For 9 crystals that contain zinc, the maximum atomic spin moment, volume per atom and formation energy were calculated with PBE using VASP 6.6.1. The results are given in the table below. The mean atomic mass was not calculated but followed directly from the formula of each crystal.

```
crystal      structure  mean atomic mass (u)  max. spin moment of an atom (μB)  volume per atom (Å³)  formation energy (eV/atom)
ZnCr2Te4        spinel                 97.11                               3.0                  26.7                      -0.272
Mg4Zn9Cr          C2/m                 52.69                               2.4                  17.2                      -0.035
Zn2CdNiO4           Cm                 45.73                               1.6                  13.3                      -1.038
Mn7Zn6Ge2        Fd-3m                 61.47                               3.0                  14.2                       0.075
CaZnFe          Pmc2_1                 53.77                               2.5                  20.8                       0.088
VZn4Be8         I4/mmm                 29.58                               0.0                  10.2                      -0.011
La2ZnMoO6          R-3                 53.51                               1.5                  13.0                      -2.542
VZnFeCo          P-43m                 57.77                               0.0                  11.6                      -0.140
La2Zn3Fe2Sn       Cmcm                 88.05                               2.5                  21.2                      -0.178
```

The volume per atom was largest for ZnCr2Te4 (26.7 Å³) and smallest for VZn4Be8 (10.2 Å³). When the crystals were compared pairwise, the one with the larger maximum atomic spin moment usually also had the larger volume per atom. An exception was Mn7Zn6Ge2, whose maximum atomic spin moment of 3.0 μB exceeded the 2.5 μB of CaZnFe, while its volume per atom of 14.2 Å³ was smaller than the 20.8 Å³ of CaZnFe. Volumes from PBE tend to be slightly larger than measured ones, which makes the densities slightly too low. Calculations of this kind do not show whether all of these crystals can be made, and some of them exist only on paper.